**Minimum direct gaps across crystals that contain magnesium**

We ran G0W0@HSE06 in VASP 6.6.1 on 15 crystals that contain magnesium. What came out is the minimum direct gaps you see in the table. Before these runs, the structures had already been relaxed, using r2SCAN. Don't count the mean atomic mass as a result. It comes from the formula alone.

```
crystal             minimum direct gap (eV)  mean atomic mass (u)
MgMoN2 (P6_3/mmc)                       2.4                    37
MgO (rock salt)                         8.2                    20
MgAg2SnS4 (Ama2)                        1.6                    61
MgS (P6_3mc)                            5.6                    28
MgZn3Te2Se2 (P3m1)                      1.9                    79
MgTe (rock salt)                        3.5                    76
MgHfN2 (P3m1)                           4.7                    58
Mg2GeSnO6 (R3)                          6.3                    34
MgZrN2 (P3m1)                           4.4                    36
MgZnSe2 (R3m)                           3.4                    62
MgIn2Se4 (I-42m)                        2.4                    81
MgZnO2 (R3m)                            4.0                    30
MgTe (zinc blende)                      4.1                    76
MgTe (NiAs type)                        3.3                    76
MgWN2 (P6_3/mmc)                        2.6                    59
```

Now compare the minimum direct gap with the mean atomic mass. A larger minimum direct gap mostly comes with a lower mean atomic mass. The trend isn't perfect. Compare MgTe (zinc blende) with MgMoN2. Minimum direct gap: 4.1 eV and 2.4 eV. Mean atomic mass: 76 u and 37 u. So MgTe (zinc blende) has the larger minimum direct gap, but its mean atomic mass is higher. Split the table. The 3 crystals that contain oxygen have a mean minimum direct gap of 6.2 eV. The others have 3.3 eV.